Lattice parameter a and shear modulus of crystals with the cubic perovskite structure: calculated values

The table lists the lattice parameter a and shear modulus of 7 crystals with the cubic perovskite structure. I calculated all values with PET-OMAD-S in UPET 0.3.1.

```
crystal   a (Å)  shear modulus (GPa)
HfPbO3   4.1091                87.43
SrTaO3   4.0176                73.83
CaNbO3   3.9837                62.27
SrWO3    3.9714                60.05
KZnF3    4.0539                36.27
NaZnF3   3.9932                31.25
KCdCl3   5.1564                13.58
```

Of the crystals in the table, HfPbO3 has the highest shear modulus, at 87.43 GPa, and KCdCl3 has the lowest shear modulus, at 13.58 GPa. There is no clear trend linking the shear modulus to the lattice parameter a in these results. The 4 crystals that contain oxygen have a mean shear modulus of 70.89 GPa, the others a mean of 27.03 GPa.